### Maximum atomic spin moments for a set of crystals that contain ruthenium

For 15 crystals that contain ruthenium, the maximum atomic spin moments were calculated in the unnamed plane-wave code at the PBEsol level and are listed below. Mean atomic mass in the table comes from the chemical formula, not from the calculations.

| crystal | structure | mean atomic mass (u) | max. spin moment of an atom (μB) |
|---|---|---|---|
| HfTi2RuO8 | Pm | 41.9 | 0.261 |
| Sr3Ti2RuO9 | P4/mmm | 40.2 | 0.294 |
| TiNbRu2O8 | Cmmm | 39.2 | 0.505 |
| BaCaRuBO6 | F-43m | 38.5 | 0.574 |
| LaSc2RuO6 | R3 | 42.6 | 0.592 |
| SrCaRu2O6 | P4_2/mcm | 42.6 | 0.795 |
| Ca2AlRuO6 | Fm-3m | 30.4 | 1.097 |
| Ba2LaRuO6 | R-3 | 61.1 | 1.490 |
| CoNi4Ru3 | P2/m | 74.6 | 1.738 |
| CoRu2Sn | P4/mmm | 94.9 | 1.914 |
| CoRu2Sn | P4_2/mmc | 94.9 | 1.976 |
| Fe6Ni3Ir2Ru | Cmmm | 83.1 | 2.374 |
| Sr2FeRuO6 | P4/mmm | 42.8 | 2.804 |
| MnRu | CsCl type | 78.0 | 2.871 |
| Mn3PtRu2Sb3 | P3m1 | 103.0 | 3.456 |

Maximum atomic spin moment and mean atomic mass tend to rise together here, with some exceptions. One exception: Ca2AlRuO6 has the larger maximum atomic spin moment (1.097 μB against 0.261 μB for HfTi2RuO8), yet its mean atomic mass (30.4 u) is lower than that of HfTi2RuO8 (41.9 u). The same break in the pattern appears for Sr2FeRuO6 and CoRu2Sn (P4/mmm). Sr2FeRuO6's maximum atomic spin moment is larger, at 2.804 μB against 1.914 μB, whereas Sr2FeRuO6's mean atomic mass is lower, at 42.8 u against 94.9 u. The 9 crystals that contain oxygen have a mean maximum atomic spin moment of 0.935 μB. The others average 2.388 μB.